Below are 14 crystals that contain arsenic with their Young's modulus, formation energy and bulk modulus, as calculated in the unnamed plane-wave code with PBE. The mean atomic mass in the table comes straight from the formula, not from the calculations.

```json
[
  {"crystal": "In3AsP2", "structure": "P3m1", "mean atomic mass (u)": 80, "Young's modulus (GPa)": 72.02, "formation energy (eV/atom)": -0.236, "bulk modulus (GPa)": 54},
  {"crystal": "AlIn5SbAs3P2", "structure": "P1", "mean atomic mass (u)": 84, "Young's modulus (GPa)": 68.65, "formation energy (eV/atom)": -0.243, "bulk modulus (GPa)": 52},
  {"crystal": "ZnSiAs2", "structure": "I-42d", "mean atomic mass (u)": 61, "Young's modulus (GPa)": 105.01, "formation energy (eV/atom)": -0.197, "bulk modulus (GPa)": 67},
  {"crystal": "Al2AsP", "structure": "R-3m", "mean atomic mass (u)": 40, "Young's modulus (GPa)": 121.00, "formation energy (eV/atom)": -0.279, "bulk modulus (GPa)": 91},
  {"crystal": "Ti4Co4SbAs3", "structure": "P-43m", "mean atomic mass (u)": 64, "Young's modulus (GPa)": 215.34, "formation energy (eV/atom)": -0.765, "bulk modulus (GPa)": 155},
  {"crystal": "AlGaIn2As4", "structure": "P3m1", "mean atomic mass (u)": 78, "Young's modulus (GPa)": 75.89, "formation energy (eV/atom)": -0.293, "bulk modulus (GPa)": 55},
  {"crystal": "CaBe2AsP", "structure": "C2/m", "mean atomic mass (u)": 33, "Young's modulus (GPa)": 129.39, "formation energy (eV/atom)": -0.682, "bulk modulus (GPa)": 76},
  {"crystal": "GaIn2As2P", "structure": "P3m1", "mean atomic mass (u)": 80, "Young's modulus (GPa)": 75.61, "formation energy (eV/atom)": -0.250, "bulk modulus (GPa)": 55},
  {"crystal": "In2AsO5", "structure": "P-1", "mean atomic mass (u)": 48, "Young's modulus (GPa)": 99.42, "formation energy (eV/atom)": -1.366, "bulk modulus (GPa)": 74},
  {"crystal": "Al2InAs3", "structure": "Imm2", "mean atomic mass (u)": 66, "Young's modulus (GPa)": 86.95, "formation energy (eV/atom)": -0.400, "bulk modulus (GPa)": 61},
  {"crystal": "K4ZnSbAs", "structure": "R3m", "mean atomic mass (u)": 60, "Young's modulus (GPa)": 16.31, "formation energy (eV/atom)": -0.450, "bulk modulus (GPa)": 14},
  {"crystal": "AlGaInAs3", "structure": "P3m1", "mean atomic mass (u)": 73, "Young's modulus (GPa)": 83.98, "formation energy (eV/atom)": -0.335, "bulk modulus (GPa)": 57},
  {"crystal": "Ge3Sn3As8", "structure": "R3", "mean atomic mass (u)": 84, "Young's modulus (GPa)": 39.03, "formation energy (eV/atom)": 0.145, "bulk modulus (GPa)": 35},
  {"crystal": "AlGaAsP", "structure": "I2_12_12_1", "mean atomic mass (u)": 51, "Young's modulus (GPa)": 110.49, "formation energy (eV/atom)": -0.471, "bulk modulus (GPa)": 72}
]
```

On the whole, the mean atomic mass and the formation energy go up together: a higher mean atomic mass tends to come with a higher formation energy. Ti4Co4SbAs3 and Al2AsP do not follow this. The mean atomic mass of Ti4Co4SbAs3 is higher (64 u versus 40 u), but its formation energy of -0.765 eV/atom is lower than the -0.279 eV/atom of Al2AsP. Ge3Sn3As8 comes out with the highest formation energy, at 0.145 eV/atom, while In2AsO5 has the lowest formation energy, at -1.366 eV/atom.